This table holds the Debye temperature and elastic constant C13 of 15 crystals that contain hafnium, calculated with PET-MAD-S 1.6 in UPET 0.3.1.

```
crystal,elastic Debye temperature (K),C13 (GPa)
HfTiNbN3 (P3m1),553,176.88
Hf2Ti3C5 (R-3m),679,107.68
HfTiNbN3 (I4mm),557,98.65
HfCu2WO6 (R-3),431,167.29
HfTl2As2S6 (P-3),185,15.80
HfTa2CN2 (P3m1),432,177.52
ZrHf2NbN4 (P-6m2),591,86.98
Ba3HfSn2O9 (P-3m1),505,91.33
ZrHfMo2N4 (P-6m2),582,92.08
Hf8C5 (R-3m),408,50.15
HfRhSi (P-62m),399,130.10
Hf6CN5 (P-3m1),467,155.90
Hf4CN2 (I-4m2),459,76.22
HfTiCN (P3m1),571,102.77
MgHfCu2Te4 (I-4),146,44.71
```

I get the highest elastic constant C13 for HfTa2CN2, at 177.52 GPa, and the lowest elastic constant C13 for HfTl2As2S6, at 15.80 GPa. There is no clear tendency linking Debye temperature and elastic constant C13 among these entries.